Logged here are 13 crystals of space group P2/c that contain oxygen with their mean nearest-neighbour distance and lattice parameter b, computed at the PET-MAD-S 1.6 level using UPET 0.3.1.

```
crystal,mean nearest-neighbour distance (Å),b (Å)
ZrSiO4,1.8078,5.3500
LuTaO4,1.9637,5.3891
HfGeO4,1.9057,5.4464
TaAlO4,1.8994,5.4572
ZrTiO4,1.9525,5.5200
AlAgTe2O8,1.9106,5.5733
VInO4,1.8314,5.6422
AlAgW2O8,1.8627,5.6561
ZrHfO4,2.0649,5.6655
MgWO4,1.8718,5.6761
AlAgMo2O8,1.8474,5.6872
LaTaO4,1.9984,5.6923
TaInO4,1.9597,5.7839
```

Lattice parameter b and mean nearest-neighbour distance do not appear to be connected in any clear way across these crystals.